Calculated electron affinity and band gap for films with (001) faces

This table records the calculated electron affinity and band gap for 6 films with (001) faces. All calculations were done with AM05 in SIESTA 5.4.2. Before these calculations, the structures were relaxed with r2SCAN.

| crystal | crystal structure | film | electron affinity (eV) | band gap (eV) |
|---|---|---|---|---|
| RuSe2(001) | Pa-3 | 9.0 Å | 4.165 | 0.595 |
| AlGaS3(001) | C2/m | 20.3 Å | 4.725 | 1.521 |
| TiGeO4(001) | P2_1/c | 9.8 Å | 4.632 | 1.854 |
| SrS(001) | rock salt | 17.9 Å | 1.665 | 2.520 |
| SiGeO4(001) | P2_1/c | 4.7 Å | 3.563 | 4.252 |
| SiO2(001) | C2/c | 3.4 Å | 3.516 | 4.900 |

- Of the crystals in the table, SiO2(001) had the largest band gap, at 4.900 eV, and RuSe2(001) the smallest band gap, at 0.595 eV.
- Across the table, the electron affinity was generally smaller for crystals whose band gap was larger.
- Against this tendency, AlGaS3(001) had a larger band gap than RuSe2(001) (1.521 eV against 0.595 eV) but an electron affinity that was larger (4.725 eV against 4.165 eV).
- A mean band gap of 3.669 eV was found for the 3 crystals that contain oxygen, and one of 1.545 eV for all others.